The values in the table were not taken from experiment but calculated with PBE in VASP: they gave the density of states near the Fermi level, surface energy and work function of 9 films with (10-10) faces that contain titanium.

| crystal | crystal structure | film | DOS within 0.2 eV of the Fermi level (states/eV per atom) | surface energy (J/m²) | work function (eV) |
|---|---|---|---|---|---|
| Ti(10-10) | P6/mmm | 18.5 Å | 1.15 | 2.4 | 3.477 |
| Hf2TiCN2(10-10) | P-3m1 | 8.3 Å | 0.43 | 2.7 | 3.675 |
| ZrTiN2(10-10) | R-3m | 5.4 Å | 0.56 | 2.5 | 3.801 |
| TiNb2CN2(10-10) | P-3m1 | 5.4 Å | 0.53 | 2.3 | 4.015 |
| TiAlC2(10-10) | R-3m | 3.6 Å | 0.42 | 1.5 | 4.042 |
| HfTi2N3(10-10) | P-3m1 | 5.4 Å | 0.53 | 2.6 | 4.105 |
| TiWC2(10-10) | R-3m | 5.3 Å | 0.47 | 3.1 | 4.401 |
| TiCuSn(10-10) | P6_3mc | 7.7 Å | 0.91 | 1.3 | 4.492 |
| TiReSi(10-10) | P-62m | 19.7 Å | 0.49 | 2.7 | 4.508 |

At one end of the range stood TiReSi(10-10), with a work function of 4.508 eV, the largest work function in the table. At the other end stood Ti(10-10), with 3.477 eV. Sorting the crystals by work function left their density of states near the Fermi level values in no recognisable order. With a work function of 4.492 eV, TiCuSn(10-10) was close to TiReSi(10-10) at 4.508 eV. Their densities of states near the Fermi level, however, were clearly apart, at 0.91 states/eV per atom and 0.49 states/eV per atom.